**Calculated band gap and volume per atom of crystals that contain phosphorus**

For this exercise we took 6 crystals that contain phosphorus and calculated their band gap and volume per atom with PW91, using ABINIT. The results are in the table. The mean atomic mass depended only on the formula, so it was not part of the calculated results.

| crystal | structure | mean atomic mass (u) | band gap (eV) | volume per atom (Å³) |
|---|---|---|---|---|
| MoP | WC type | 63 | 0.00 | 14.6 |
| Na6BiP | R-3m | 47 | 0.00 | 25.4 |
| WP | WC type | 107 | 0.00 | 14.7 |
| Al3AsP2 | P3m1 | 36 | 1.40 | 21.7 |
| GaAlP2 | P-4m2 | 40 | 1.64 | 20.9 |
| Al4AsP3 | Amm2 | 34 | 1.38 | 21.5 |

The band gap and the mean atomic mass tended to move in opposite directions. Crystals whose band gap was larger mostly had a mean atomic mass that was lower. The trend breaks for GaAlP2 and Al4AsP3. Although the band gap of GaAlP2 is larger (1.64 eV, compared with 1.38 eV for Al4AsP3), the mean atomic mass of GaAlP2 is higher (40 u, compared with 34 u). It was also useful to average by group. For the 3 crystals that contain aluminium, the mean band gap came to 1.47 eV, compared with 0.00 eV for the remaining crystals.

With PW91, volumes usually come out slightly larger than measured, and densities therefore slightly too low.